Calculated electron affinity and minimum direct gap of films that contain sulfur

Below are the electron affinity and minimum direct gap of 9 films that contain sulfur. All values come from calculations with PBE in SIESTA 5.4.2. The geometry of each crystal was taken from a previous relaxation with PBEsol.

```json
[
  {"crystal": "Pb5SeS4(11-20)", "crystal structure": "R-3m", "film": "4.2 Å", "electron affinity (eV)": 2.9, "minimum direct gap (eV)": 1.745},
  {"crystal": "Zn2SeS(010)", "crystal structure": "Cm", "film": "5.8 Å", "electron affinity (eV)": 3.3, "minimum direct gap (eV)": 2.653},
  {"crystal": "MgZn2CdS4(11-20)", "crystal structure": "P3m1", "film": "7.8 Å", "electron affinity (eV)": 3.4, "minimum direct gap (eV)": 2.847},
  {"crystal": "MgCd3Te2S2(11-20)", "crystal structure": "R3m", "film": "6.5 Å", "electron affinity (eV)": 3.6, "minimum direct gap (eV)": 1.912},
  {"crystal": "Ga2S3(010)", "crystal structure": "Cc", "film": "6.4 Å", "electron affinity (eV)": 3.8, "minimum direct gap (eV)": 2.081},
  {"crystal": "Zn2CdHgS4(010)", "crystal structure": "Cm", "film": "9.9 Å", "electron affinity (eV)": 3.8, "minimum direct gap (eV)": 1.917},
  {"crystal": "ZrS2(001)", "crystal structure": "P2_1/c", "film": "9.3 Å", "electron affinity (eV)": 4.2, "minimum direct gap (eV)": 1.210},
  {"crystal": "GaInS3(11-20)", "crystal structure": "R3c", "film": "6.4 Å", "electron affinity (eV)": 4.9, "minimum direct gap (eV)": 1.152},
  {"crystal": "Na2CdSnS4(001)", "crystal structure": "I-42m", "film": "16.4 Å", "electron affinity (eV)": 5.5, "minimum direct gap (eV)": 0.608}
]
```

On the whole, the electron affinity and the minimum direct gap move in opposite directions: where the electron affinity is larger, the minimum direct gap is mostly smaller. Not every pair follows the tendency. Ga2S3(010) has the larger electron affinity (3.8 eV, compared with 2.9 eV for Pb5SeS4(11-20)), yet its minimum direct gap is larger (2.081 eV, compared with 1.745 eV). If we take only the 3 crystals that contain zinc, the mean minimum direct gap is 2.472 eV. The crystals outside this group give a mean of 1.451 eV. The minimum direct gap ranges from 0.608 eV for Na2CdSnS4(001) to 2.847 eV for MgZn2CdS4(11-20).